Below you find the volume per atom and minimum direct gap of 10 crystals of space group P3m1 that contain sulfur. None of these values were measured. They were calculated with PBEsol in GPAW. The mean atomic mass is not a calculated result. It follows directly from the chemical formula.

```
crystal	volume per atom (Å³)	minimum direct gap (eV)	mean atomic mass (u)
Mg6SeS5	23.11	2.65	32.09
Mg3Zn3Se2S4	21.95	1.70	46.27
BeCd2S3	20.98	1.50	55.00
Mg2Cd2SeS3	24.45	1.73	56.07
Zn3TeSeS	23.00	0.38	72.46
ZnSnSeS	24.94	0.62	73.78
Cd2HgSeS2	26.04	0.15	94.75
Cd2PbSeS2	28.37	1.29	95.85
Pb3TeSeS	28.87	0.29	143.37
Pb6Te3Se2S	38.92	0.89	151.33
```

The volume per atom is largest for Pb6Te3Se2S. Its value is 38.92 Å³. The volume per atom is smallest for BeCd2S3. Its value is 20.98 Å³. A pattern appears when we sort by volume per atom. As the volume per atom becomes larger, the mean atomic mass mostly becomes higher. Some crystals may break the pattern. Not every crystal follows this trend. Compare Mg6SeS5 with BeCd2S3. Mg6SeS5 has the larger volume per atom of the two, 23.11 Å³ against 20.98 Å³. Yet its mean atomic mass is lower, 32.09 u against 55.00 u. Let us compare averages. The 3 crystals that contain lead have a mean volume per atom of 32.05 Å³. The rest have a mean volume per atom of 23.50 Å³.

Keep one limit in mind. These calculations do not show whether all of these crystals can be made. Some are known only on paper.